# Point defects in crystals that contain palladium: distance to the site's neighbours, change in volume per atom and density of states near the Fermi level

Below are the distance to the site's neighbours, change in volume per atom and density of states near the Fermi level of 6 point defects in crystals that contain palladium, each calculated with rev-vdW-DF2 using VASP 6.6.1.

| crystal | crystal structure | defect | mean distance to neighbours (Å) | change in volume (%) | DOS within 0.4 eV of the Fermi level (states/eV per atom) |
|---|---|---|---|---|---|
| PdPtTe2 | R3m | 7.14% As | 2.463 | -1.2 | 0.49 |
| PdPtS4 | P2/m | Sb-doped, cell of 24 atoms | 2.556 | 4.1 | 0.28 |
| PdPtTeS | R3m | Sb-doped, cell of 28 atoms | 2.572 | 1.9 | 0.52 |
| PdSe2 | Pa-3 | 6.25% Sb | 2.651 | 1.0 | 0.56 |
| PdPtTe2S2 | Pm | Cl-doped, cell of 24 atoms | 2.656 | 1.6 | 0.40 |
| Pd2Se3S | P2_1 | I-doped, cell of 24 atoms | 2.732 | 2.1 | 0.36 |

The change in volume per atom is largest for Sb-doped PdPtS4 and smallest for PdPtTe2 with 7.14% As, at 4.1 % and -1.2 % respectively. On the whole, a larger change in volume per atom mostly comes with a lower density of states near the Fermi level here. I note an exception in Sb-doped PdPtTeS and PdPtTe2 with 7.14% As. The change in volume per atom is 1.9 % for Sb-doped PdPtTeS and -1.2 % for PdPtTe2 with 7.14% As, and the density of states near the Fermi level is 0.52 states/eV per atom and 0.49 states/eV per atom, so the density of states near the Fermi level of Sb-doped PdPtTeS is higher. The crystals that contain tellurium, 3 in number, average 0.8 % in change in volume per atom, while the rest average 2.4 %.